The table lists volume per atom and density for 18 crystals that contain tin, calculated at the r2SCAN level with VASP.

```json
[
  {"crystal": "Ag3Au3Sn2", "structure": "Pmn2_1", "volume per atom (Å³)": 19.133, "density (g/cm³)": 12.5},
  {"crystal": "SiGeSnPb2C3", "structure": "Pmm2", "volume per atom (Å³)": 18.281, "density (g/cm³)": 7.6},
  {"crystal": "BaSrHfSnO6", "structure": "I-4", "volume per atom (Å³)": 13.894, "density (g/cm³)": 7.4},
  {"crystal": "ZnSnTe2", "structure": "P-3m1", "volume per atom (Å³)": 27.600, "density (g/cm³)": 6.6},
  {"crystal": "GeSn4C3", "structure": "P-43m", "volume per atom (Å³)": 18.913, "density (g/cm³)": 6.4},
  {"crystal": "HfSn3Se8", "structure": "Pm-3m", "volume per atom (Å³)": 25.568, "density (g/cm³)": 6.3},
  {"crystal": "La2TiSnO6", "structure": "R-3", "volume per atom (Å³)": 14.440, "density (g/cm³)": 6.2},
  {"crystal": "CdAg2SnTe2Se2", "structure": "C2", "volume per atom (Å³)": 30.926, "density (g/cm³)": 5.8},
  {"crystal": "Cu2ZnSnSe4", "structure": "Pmm2", "volume per atom (Å³)": 23.204, "density (g/cm³)": 5.6},
  {"crystal": "SrSnTe2", "structure": "P4/mmm", "volume per atom (Å³)": 35.297, "density (g/cm³)": 5.4},
  {"crystal": "SrSn6N8", "structure": "Imm2", "volume per atom (Å³)": 18.630, "density (g/cm³)": 5.4},
  {"crystal": "SrMnSn", "structure": "P4/nmm", "volume per atom (Å³)": 28.107, "density (g/cm³)": 5.1},
  {"crystal": "ZnSn3S4", "structure": "Pm-3m", "volume per atom (Å³)": 22.410, "density (g/cm³)": 5.1},
  {"crystal": "HfSnS4", "structure": "C2/c", "volume per atom (Å³)": 24.514, "density (g/cm³)": 4.8},
  {"crystal": "Na2Sn2O3", "structure": "R-3m", "volume per atom (Å³)": 17.963, "density (g/cm³)": 4.4},
  {"crystal": "Si3Sn2C3", "structure": "P3m1", "volume per atom (Å³)": 17.347, "density (g/cm³)": 4.3},
  {"crystal": "Si4GeSn", "structure": "C222_1", "volume per atom (Å³)": 22.657, "density (g/cm³)": 3.7},
  {"crystal": "KSn2Cl5", "structure": "I4/mcm", "volume per atom (Å³)": 28.101, "density (g/cm³)": 3.4}
]
```

The volume per atom of SrSnTe2, 35.297 Å³, is the largest volume per atom listed, while that of BaSrHfSnO6, 13.894 Å³, is the smallest volume per atom. The table gives no sign of a systematic relation between volume per atom and density. To obtain the density in g/cm³, divide the mean atomic mass (u) by the volume per atom (Å³) and multiply by 1.6605. With volumes per atom of 19.133 Å³ and 18.913 Å³, Ag3Au3Sn2 and GeSn4C3 are almost alike in volume per atom, yet their densities differ clearly: 12.5 g/cm³ against 6.4 g/cm³. The mean volume per atom is 31.274 Å³ for the 3 crystals that contain tellurium and 20.877 Å³ for all others.